# Point defects in crystals that contain nitrogen: change in volume per atom, distance to the site's neighbours and maximum atomic spin moment

The table below lists the change in volume per atom, distance to the site's neighbours and maximum atomic spin moment of 15 point defects in crystals that contain nitrogen, all calculated with PBEsol in the unnamed code.

\begin{tabular}{lrrrrr}
\hline
crystal & crystal structure & defect & change in volume (\%) & mean distance to neighbours (Å) & max. spin moment of an atom (μB) \\
\hline
CuPN2 & I-42d & 5\% Ge & 4.5 & 2.175 & 0.1 \\
CuBC4N4 & P-43m & Cd-doped, cell of 40 atoms & 4.0 & 2.145 & 0.0 \\
Mg2SiGeN4 & P2\_1 & Bi-doped, cell of 32 atoms & 4.0 & 2.444 & 0.1 \\
AgCSN & C2/c & Bi-doped, cell of 32 atoms & 3.7 & 2.230 & 0.1 \\
MnCN2 & R-3m & Ge-doped, cell of 32 atoms & 3.5 & 1.776 & 4.1 \\
TiSi2Ge3N8 & Pm & S-doped, cell of 42 atoms & 2.8 & 2.215 & 0.3 \\
Mg3BN3 & P6\_3/mmc & 25\% Ge & 2.6 & 1.787 & 0.2 \\
AlBN2 & Pmc2\_1 & Si-doped, cell of 64 atoms & 1.4 & 1.801 & 0.1 \\
Li4HN & I4\_1/a & C-doped, cell of 60 atoms & 1.3 & 2.129 & 0.4 \\
YAl2InN4 & P-42m & 6.25\% C & 0.7 & 2.128 & 0.4 \\
TiNbCN & P-6m2 & 11.1\% Mn & -0.2 & 2.096 & 2.8 \\
NbMoN2 & P-6m2 & Mn-doped, cell of 36 atoms & -0.2 & 2.215 & 3.5 \\
ScInN2 & R-3m & 7.69\% Ti, +1.6\% biaxial strain in the (0001) plane & -0.4 & 2.210 & 0.4 \\
TiMo3N4 & P-6m2 & Mn-doped, cell of 32 atoms & -0.7 & 2.166 & 1.9 \\
InN & wurtzite & 6.25\% Mn & -1.7 & 1.942 & 3.0 \\
\hline
\end{tabular}

The largest maximum atomic spin moment belongs to Ge-doped MnCN2 (4.1 μB), the smallest to Cd-doped CuBC4N4 (0.0 μB). Crystals with a larger maximum atomic spin moment mostly have a smaller change in volume per atom, though not in every case.

This does not hold for Ge-doped MnCN2 and ScInN2 with 7.69% Ti, though: the maximum atomic spin moment of Ge-doped MnCN2 is larger (4.1 μB compared with 0.4 μB), yet its change in volume per atom is larger than that of ScInN2 with 7.69% Ti (3.5 % compared with −0.4 %). Averaged over the 3 crystals that contain boron, the maximum atomic spin moment is 0.1 μB. For the rest it is 1.4 μB.